# Calculated shear modulus, Debye temperature and Poisson's ratio of crystals of four elements

This table summarises the shear modulus, Debye temperature and Poisson's ratio of 15 crystals of four elements. The values are not measured but were calculated with PET-OMAD-S in UPET 0.3.1.

```
crystal,structure,shear modulus (GPa),elastic Debye temperature (K),Poisson's ratio
TaWCN,Cm,231.34,582.60,0.2260
TaVWN3,Amm2,191.75,594.86,0.2571
Y2ScAlN4,P2/m,108.99,655.58,0.2466
NaSiGeN3,Cm,93.79,710.06,0.2604
Al4GaIn2N7,Imm2,85.05,597.68,0.2878
HfSiGeN4,Cc,77.85,494.18,0.3091
ZrHfSiGe,Pm,72.17,365.81,0.2680
Ta2SbPS2,Cm,52.91,309.47,0.2538
SrCa2BiN,P4/mmm,44.95,328.32,0.1665
Si3SnPbC3,Pm,28.86,294.73,0.3576
Al2In3SbAs4,Cm,27.10,256.89,0.2873
LaLu4Sc3S12,Pm,24.07,256.78,0.3299
MgIn4CdS8,F-43m,22.16,263.51,0.3534
CdHgAs2P2,C2,19.82,207.74,0.3019
Mg3Sb2As2P2,Cmm2,9.31,179.85,0.4089
```

TaWCN stands at the upper end of the range, with a shear modulus of 231.34 GPa, and Mg3Sb2As2P2 at the lower end, with 9.31 GPa. The table shows a broad tendency for the Debye temperature to follow the shear modulus: where the shear modulus is higher, the Debye temperature is usually higher too. TaWCN departs from this tendency. Its shear modulus is higher than that of NaSiGeN3 (231.34 GPa against 93.79 GPa), yet its Debye temperature is lower (582.60 K against 710.06 K). The 3 crystals that contain tantalum have a mean shear modulus of 158.67 GPa, compared with 51.18 GPa for the remainder.